## Table of volume per atom and density for crystals of space group P4/mmm that contain platinum

The volume per atom and density in this table belong to 12 crystals of space group P4/mmm that contain platinum and result from calculations with PBE in the unnamed code. Unlike the other columns, the mean atomic mass comes from the chemical formula, not from a calculation.

| crystal | volume per atom (Å³) | density (g/cm³) | mean atomic mass (u) |
|---|---|---|---|
| PtSn2Te3 | 32.17 | 7.01 | 136 |
| Ta2PtS4 | 31.18 | 5.21 | 98 |
| AgPtBr5 | 28.94 | 5.76 | 100 |
| PtTeSe3 | 27.78 | 6.69 | 112 |
| Pd4Pt | 24.15 | 8.54 | 124 |
| TlPtN | 22.21 | 10.30 | 138 |
| PtSe2 | 20.90 | 9.35 | 118 |
| Pt | 18.94 | 17.10 | 195 |
| PtGe3 | 17.82 | 9.62 | 103 |
| NiPt5 | 14.85 | 19.27 | 172 |
| CoPt | 13.54 | 15.60 | 127 |
| Be2Pt | 13.25 | 8.90 | 71 |

- As the volume per atom rises, the density tends to fall.
- Pt does not fit this tendency: its volume per atom is larger than that of Be2Pt (18.94 Å³ against 13.25 Å³), yet its density is higher, 17.10 g/cm³ against 8.90 g/cm³.
- Although Pt has the larger volume per atom, it is the denser of the two, because its atoms are heavier on average: 195 u against 71 u for Be2Pt.
- You find a further exception in PtSn2Te3 and AgPtBr5. Although PtSn2Te3 has the larger volume per atom, 32.17 Å³ compared with 28.94 Å³ for AgPtBr5, its density of 7.01 g/cm³ is higher than the 5.76 g/cm³ of AgPtBr5.
- Why is PtSn2Te3 denser than AgPtBr5 when it has the larger volume per atom? Its atoms weigh 136 u on average, while those of AgPtBr5 weigh 100 u, and this more than makes up for the extra volume.
- The density is highest for NiPt5, at 19.27 g/cm³, and lowest for Ta2PtS4, at 5.21 g/cm³.